VASP was used to compute the static permittivity, maximum zone-centre phonon frequency without LO shift and density of 13 crystals of space group P3m1 with PBEsol. The table collects the results.

```
crystal     static relative permittivity  max. phonon at Γ, no LO shift (cm⁻¹)  density (g/cm³)
B3SbAs2                             10.8                                 693.6             5.58
YGa2N3                              13.2                                 698.2             5.59
YScO3                               21.7                                 555.6             4.99
Zr2HfPb3O9                          48.9                                 783.2             8.67
Zn8Se3S5                             9.5                                 335.1             4.68
TiZnN2                             143.2                                 698.3             5.61
Mg6SeS5                              6.8                                 404.8             2.31
LuGaO3                              13.6                                 683.2             8.14
MgZn2SeS2                            8.6                                 356.1             3.86
Mg3Se2S                              7.1                                 357.5             2.92
Al6AsP5                             10.7                                 471.4             2.60
GaAlP2                              11.6                                 436.3             3.25
Ca2SbCl                             11.0                                 238.2             2.98
```

At the top for static permittivity stands TiZnN2, with 143.2. At the bottom stands Mg6SeS5, with 6.8. As a rule, the static permittivity goes up with the density. It is a tendency, not a law. Not every crystal fits. Zn8Se3S5 has a higher density than Ca2SbCl, 4.68 g/cm³ against 2.98 g/cm³. Yet its static permittivity is lower, 9.5 against 11.0. A further case involves B3SbAs2 and GaAlP2. With a density of 5.58 g/cm³, B3SbAs2 is ahead of GaAlP2, which has 3.25 g/cm³. But the static permittivity of B3SbAs2 comes to 10.8, and that of GaAlP2 to 11.6. So the static permittivity of B3SbAs2 is lower. By density, YGa2N3 and TiZnN2 are almost twins, at 5.59 g/cm³ and 5.61 g/cm³. By static permittivity they are not. It is 13.2 for YGa2N3 and 143.2 for TiZnN2. Group the crystals by whether they contain zinc. The 3 that do have a mean static permittivity of 53.8. The others have 15.5.